Crystals that contain oxygen: bulk modulus, shear modulus and volume per atom

Calculations with MACE-MPA-0, run in MACE, supplied the bulk modulus, shear modulus and volume per atom of the 7 crystals that contain oxygen collected in the table below.

| crystal | structure | bulk modulus (GPa) | shear modulus (GPa) | volume per atom (Å³) |
|---|---|---|---|---|
| ZnSiO3 | Pnma | 233 | 128 | 8.60 |
| Si2GeSnO8 | Imm2 | 230 | 128 | 9.59 |
| TaMoO4 | Cmmm | 218 | 72 | 12.46 |
| Ba3Zr2SnO9 | P-3m1 | 143 | 84 | 15.14 |
| LaY3Ta2Nb2O16 | C2 | 134 | 58 | 13.10 |
| Ba2Sn3O8 | C2/m | 92 | 34 | 16.77 |
| Hf2InTlO6 | Amm2 | 49 | 22 | 20.61 |

There is a general trend linking the two properties. Crystals whose shear modulus is higher mostly have a bulk modulus that is higher too. Not every crystal follows suit. Although Ba3Zr2SnO9 exceeds TaMoO4 in shear modulus, with 84 GPa against 72 GPa, its bulk modulus of 143 GPa is lower than that of TaMoO4, which is 218 GPa.